Calculations with PBE in SIESTA 5.4.2 provided the volume per atom and density of the 9 crystals that contain carbon listed here.

```json
[
  {"crystal": "Al8Sn3C3 (C2/m)", "volume per atom (Å³)": 18.019, "density (g/cm³)": 4.00},
  {"crystal": "Sc2Zn2P2C (P-6m2)", "volume per atom (Å³)": 17.304, "density (g/cm³)": 4.04},
  {"crystal": "TaNb3C4 (P-6m2)", "volume per atom (Å³)": 13.284, "density (g/cm³)": 7.93},
  {"crystal": "ZrHf2C3 (P2/m)", "volume per atom (Å³)": 12.779, "density (g/cm³)": 10.49},
  {"crystal": "Zr2Hf2C3N (R-3m)", "volume per atom (Å³)": 12.691, "density (g/cm³)": 9.64},
  {"crystal": "Si7C5 (P3m1)", "volume per atom (Å³)": 12.019, "density (g/cm³)": 2.95},
  {"crystal": "TaNb4C5 (Amm2)", "volume per atom (Å³)": 11.652, "density (g/cm³)": 8.73},
  {"crystal": "Mn3GaC (Pm-3m)", "volume per atom (Å³)": 11.146, "density (g/cm³)": 7.35},
  {"crystal": "Nb2CN (Amm2)", "volume per atom (Å³)": 11.126, "density (g/cm³)": 7.90}
]
```

The largest volume per atom belongs to Al8Sn3C3 (18.019 Å³). The smallest belongs to Nb2CN (11.126 Å³). Within this set, knowing the density of a crystal says little about its volume per atom. The density equals the mean atomic mass divided by the volume per atom. With the mass in u and the volume in Å³, multiplying by 1.6605 gives g/cm³.